# Values of maximum atomic spin moment and volume per atom in crystals that contain iron

Calculations with PBEsol in GPAW 26.7.0 supplied the maximum atomic spin moment and volume per atom of the 14 crystals that contain iron shown in the table. Unlike the other columns, the mean atomic mass derives from the formula rather than from the calculations.

```
crystal,structure,max. spin moment of an atom (μB),mean atomic mass (u),volume per atom (Å³)
MnFeIr6,P4/mmm,2.36,158.01,13.395
MnFeCoPt,Pmm2,2.61,91.20,12.069
MnIn2FeCu4,R-3m,3.50,74.33,13.967
FeCo2Pd,P2/m,2.70,70.03,11.919
Fe6SiGeSn,P-6,2.29,61.61,12.713
CrFe2Co2Ni7,P-4m2,2.83,57.70,10.614
MnFe2Ni3,P4/mmm,2.47,57.12,10.724
Mn3Fe13,P4/mmm,2.27,55.67,10.882
Fe3Co3Si2,R3m,2.69,50.06,10.766
SrFeO2,P4/mmm,2.72,43.87,12.909
FeCuCl4,Cmmm,3.56,43.53,20.152
FeCl2,Pnn2,3.27,42.25,19.218
FeB,Pnma,1.16,33.33,7.808
Fe3N4,Fd-3m,1.49,31.94,8.760
```

Crystals with a larger volume per atom generally have a larger maximum atomic spin moment as well. One departure from the trend concerns MnFeIr6 and CrFe2Co2Ni7. The volume per atom is 13.395 Å³ for MnFeIr6 and 10.614 Å³ for CrFe2Co2Ni7, while the maximum atomic spin moment is 2.36 μB and 2.83 μB respectively, so the maximum atomic spin moment of MnFeIr6 is smaller.